# Overview of the calculated maximum gap near the Fermi level, maximum shift of a host atom and outward shift of the neighbours of point defects in crystals that contain zirconium

Listed below are the maximum gap near the Fermi level, maximum shift of a host atom and outward shift of the neighbours of 9 point defects in crystals that contain zirconium, as calculated with PBEsol in Quantum ESPRESSO 7.5.

```
crystal	crystal structure	defect	max. gap near the Fermi level (eV)	max. shift of a host atom (Å)	mean outward shift of neighbours (Å)
Zr2SiGeO8	I-4	O vacancy (next to 1 Si), cell of 23 atoms	2.032	0.19	-0.19
ZrO2	P4_2/nmc	O vacancy, cell of 23 atoms	2.819	0.09	-0.05
Zr3HfO8	Amm2	Hf-on-Zr antisite (site 1 of 2), cell of 24 atoms	4.166	0.01	-0.01
ZrHfO4	Pc	Zr-on-Hf antisite, cell of 24 atoms	3.723	0.01	0.01
Zr2HfTiO8	Cm	O vacancy (site 7 of 8), cell of 35 atoms	2.843	0.09	0.03
ZrHf3O8	P-4m2	Hf vacancy (site 2 of 2), cell of 47 atoms	3.549	0.18	0.09
ZrGe3O8	Pmmm	Ge vacancy (site 3 of 3), cell of 35 atoms	1.148	0.64	0.18
ZrTiPb2O6	P4mm	O vacancy (next to 1 Ti), cell of 29 atoms	1.738	0.22	0.22
ZrHf2TiO8	I-42m	Hf vacancy, cell of 23 atoms	3.145	0.82	0.31
```

In most cases, the maximum gap near the Fermi level is smaller where the maximum shift of a host atom is larger. The tendency does not hold for the Hf vacancy in ZrHf2TiO8 and the O vacancy in Zr2SiGeO8. With a maximum shift of a host atom of 0.82 Å, the Hf vacancy in ZrHf2TiO8 exceeds the O vacancy in Zr2SiGeO8 (0.19 Å), but its maximum gap near the Fermi level, 3.145 eV, is larger than that of the O vacancy in Zr2SiGeO8, 2.032 eV. The largest maximum gap near the Fermi level in the table is found for the Hf-on-Zr antisite in Zr3HfO8 (4.166 eV), and the smallest maximum gap near the Fermi level for the Ge vacancy in ZrGe3O8 (1.148 eV). The 5 crystals that contain hafnium have a mean maximum gap near the Fermi level of 3.485 eV, compared with 1.934 eV for the remaining crystals.